Crystals that contain tin: effective electron mass, volume per atom and band gap

Effective electron mass, volume per atom and band gap of 9 crystals that contain tin, from LAK calculations in VASP.

| crystal | structure | electron mass (mₑ) | volume per atom (Å³) | band gap (eV) |
|---|---|---|---|---|
| Li2WSnO6 | R3 | 0.91 | 10.538 | 3.29 |
| Na2WSnO6 | R-3 | 0.75 | 11.753 | 3.41 |
| HfTiSn2O8 | C2/m | 0.72 | 11.999 | 2.69 |
| K2SnCl6 | Fm-3m | 0.46 | 27.129 | 3.15 |
| SnPbSb2Cl2O4 | Amm2 | 0.41 | 19.555 | 2.51 |
| BaSrHfSnO6 | F-43m | 0.37 | 14.197 | 4.98 |
| NaLaSn2O6 | P4/mmm | 0.26 | 13.469 | 2.69 |
| BaSn2PbO6 | Pmm2 | 0.26 | 14.216 | 1.86 |
| CsKSn2P2 | P3m1 | 0.17 | 32.884 | 1.04 |

Mostly, a crystal with a larger volume per atom has a smaller effective electron mass. K2SnCl6 and NaLaSn2O6 go against this. K2SnCl6 has the larger volume per atom (27.129 Å³ against 13.469 Å³) but a larger effective electron mass (0.46 mₑ against 0.26 mₑ). Li2WSnO6 has the largest effective electron mass (0.91 mₑ), and CsKSn2P2 has the smallest effective electron mass (0.17 mₑ).